Point defects in crystals that contain aluminium compared by maximum atomic spin moment and maximum gap near the Fermi level

Using ABINIT and PBE, I worked out the maximum atomic spin moment and maximum gap near the Fermi level of 6 point defects in crystals that contain aluminium. The results are gathered in the table.

| crystal | crystal structure | defect | max. spin moment of an atom (μB) | max. gap near the Fermi level (eV) |
|---|---|---|---|---|
| ScAl2GaO6 | R3 | Sc vacancy, cell of 39 atoms | 0.50 | 3.8 |
| ScAlGa2O6 | R3 | Sc vacancy, cell of 39 atoms | 0.40 | 2.9 |
| Al5GaN6 | R3 | N vacancy (site 4 of 4), cell of 47 atoms | 0.11 | 2.6 |
| ScAlN2 | P3m1 | far pair of S dopants, cell of 36 atoms | 0.14 | 2.6 |
| Al2Ga3InN6 | Cm | N interstitial, cell of 25 atoms | 0.50 | 0.6 |
| AlP | zinc blende | Al-on-P antisite, cell of 32 atoms | 0.15 | 0.4 |

I looked for a link between the maximum gap near the Fermi level and the maximum atomic spin moment in these crystals and did not find a clear one. The maximum gaps near the Fermi level range from 0.4 eV for the Al-on-P antisite in AlP up to 3.8 eV for the Sc vacancy in ScAl2GaO6. On average, the maximum gap near the Fermi level is 3.1 eV for the 3 crystals that contain scandium and 1.2 eV for the rest.